Computed Poisson's ratio, lattice parameter c and Young's modulus for crystals of the NiAs type

Listed below are the Poisson's ratio, lattice parameter c and Young's modulus of 10 crystals of the NiAs type, as calculated with r2SCAN using VASP.

| crystal | Poisson's ratio | c (Å) | Young's modulus (GPa) |
|---|---|---|---|
| AuSi | 0.4204 | 5.4713 | 56.4 |
| PdSi | 0.4038 | 5.5077 | 92.4 |
| PtSb | 0.3874 | 5.5314 | 94.0 |
| PaN | 0.3624 | 6.0479 | 164.5 |
| SiGe | 0.3198 | 5.7622 | 87.6 |
| SnTe | 0.2805 | 7.8690 | 53.0 |
| NbSe | 0.2764 | 6.9942 | 209.1 |
| WN | 0.2509 | 5.7829 | 628.2 |
| MgS | 0.2454 | 6.1340 | 123.1 |
| YSb | 0.2384 | 7.4878 | 98.5 |

The lattice parameter c is largest for SnTe (7.8690 Å) and smallest for AuSi (5.4713 Å). The lattice parameters c and Poisson's ratios in the table are broadly anticorrelated: crystals with a larger lattice parameter c mostly show a lower Poisson's ratio. One deviation from the trend is found when SnTe is compared with MgS: with a larger lattice parameter c (7.8690 Å against 6.1340 Å), SnTe nevertheless has a Poisson's ratio that is higher (0.2805 against 0.2454). Averaged over the 3 crystals that contain silicon, the lattice parameter c is 5.5804 Å. For the other crystals, the average is 6.5496 Å.